The table below lists the maximum atomic spin moments of 9 crystals that contain nickel, which I calculated with HSEsol in the unnamed code. Before these runs, the structures had already been relaxed with PBE. I took the mean atomic mass directly from the formula, as it did not come out of the calculations.

| crystal | max. spin moment of an atom (μB) | mean atomic mass (u) |
|---|---|---|
| NiBiSO2 (P4mm) | 1.3 | 66.3 |
| La2NiSiO6 (P-1) | 1.7 | 46.1 |
| NiPtF6 (R-3) | 1.8 | 46.0 |
| Pr2Ni2I (P6_3/mmc) | 2.2 | 105.2 |
| CoNi3O4 (Cmmm) | 2.6 | 37.4 |
| Nd2NiO4 (I4/mmm) | 2.9 | 58.7 |
| Cr2NiO3 (P-3m1) | 3.0 | 35.1 |
| FeNiF4 (Cmmm) | 3.4 | 31.8 |
| FeNiCl4 (Cmmm) | 3.6 | 42.7 |

Crystals with a higher mean atomic mass mostly had a smaller maximum atomic spin moment. Pr2Ni2I and La2NiSiO6 did not fit this. The mean atomic mass of Pr2Ni2I was higher (105.2 u against 46.1 u), but its maximum atomic spin moment was larger, 2.2 μB against 1.7 μB. In terms of maximum atomic spin moment, FeNiCl4 was at the top with 3.6 μB and NiBiSO2 at the bottom with 1.3 μB.